## Densities of states near the Fermi level in a set of crystals that contain hafnium

Here are 10 crystals that contain hafnium. The columns show densities of states near the Fermi level. These are calculated values. The method is PBE, and the program is CP2K. A separate method was used for the structures. They were relaxed with LDA first. The atomic mass values are not results of the calculations. They follow from the composition in the formula.

```
crystal    structure  mean atomic mass (u)  DOS within 0.2 eV of the Fermi level (states/eV per atom)
HfTi2           C2/m                    91                                                       1.05
Hf3V2CN4        R-3m                    71                                                       0.45
HfTiN2          C2/m                    64                                                       0.38
Hf2Si         I4/mcm                   128                                                       0.37
HfMoCN          P3m1                    75                                                       0.34
HfTiSi3Ge         C2                    64                                                       0.33
Hf2TiAlC4       Pmmm                    60                                                       0.33
HfTaN2         P-6m2                    97                                                       0.32
Hf3TiC4         R-3m                    79                                                       0.14
HfC        rock salt                    95                                                       0.14
```

The mean atomic mass and the density of states near the Fermi level show no clear relation in this table.